**Calculated volume per atom, density of states near the Fermi level and band gap of crystals that contain lead**

This table gives calculated values, not measured ones: the volume per atom, density of states near the Fermi level and band gap of 9 crystals that contain lead, obtained with vdW-DF-C09 in SIESTA.

```
crystal             volume per atom (Å³)  DOS within 0.2 eV of the Fermi level (states/eV per atom)  band gap (eV)
Nb2SnPbO6 (P4/mmm)                  13.2                                                       0.41          0.000
InAg7AuPb (Pm)                      18.7                                                       0.30          0.000
TiNbPb2O6 (P4/mmm)                  12.8                                                       0.24          0.000
Sr2NbPbO6 (P4/mmm)                  14.8                                                       0.08          0.000
Ge2Sn2Pb3C3 (P3m1)                  22.6                                                       0.24          0.000
ZrNbPb2O6 (P4mm)                    13.8                                                       0.40          0.000
InCuPb2 (P4/mmm)                    24.3                                                       0.40          0.000
Ba2NbPbO6 (P4/mmm)                  15.4                                                       0.08          0.000
AgPb (CsCl type)                    23.1                                                       0.34          0.000
```

The volume per atom ranges from 12.8 Å³ for TiNbPb2O6 to 24.3 Å³ for InCuPb2. Across these crystals, knowing the volume per atom tells little about the density of states near the Fermi level. For the 5 crystals that contain niobium, the mean volume per atom comes to 14.0 Å³. The remaining crystals average 22.2 Å³.